**Point defects in crystals that contain lead: maximum shift of a host atom and outward shift of the neighbours**

Here are 8 point defects in crystals that contain lead with their maximum shift of a host atom and outward shift of the neighbours. The values were calculated with PET-OMat-S, using UPET 0.3.1.

| crystal | crystal structure | defect | max. shift of a host atom (Å) | mean outward shift of neighbours (Å) |
|---|---|---|---|---|
| TiPbBi2O6 | R3 | Bi vacancy (site 1 of 2), cell of 29 atoms | 1.2 | 0.267 |
| Pb7Te2S5 | C2/m | Pb-on-S antisite (site 3 of 3), cell of 28 atoms | 0.2 | 0.117 |
| GaPb3 | P6_3/mmc | Ga vacancy, cell of 23 atoms | 0.0 | 0.013 |
| PbGeO3 | R3c | Ge-on-Pb antisite, cell of 30 atoms | 0.2 | −0.020 |
| Pb4TeSe3 | R-3m | Se-on-Te antisite, cell of 32 atoms | 0.1 | −0.084 |
| Pb2TeSe | R-3m | Te-on-Pb antisite (next to 3 Se and 3 Te), cell of 32 atoms | 0.3 | −0.025 |
| Li4ZnRh2Pb | R3m | Zn-on-Li antisite (site 4 of 4), cell of 32 atoms | 0.2 | −0.013 |
| PbTiO3 | P4mm | O vacancy (1-fold site), cell of 29 atoms | 0.1 | 0.120 |

The outward shift of the neighbours ranges from −0.084 Å for the Se-on-Te antisite in Pb4TeSe3 up to 0.267 Å for the Bi vacancy in TiPbBi2O6. In this table the maximum shift of a host atom and the outward shift of the neighbours show no clear relation to each other. The 3 crystals that contain oxygen have a mean outward shift of the neighbours of 0.122 Å, the others one of 0.002 Å.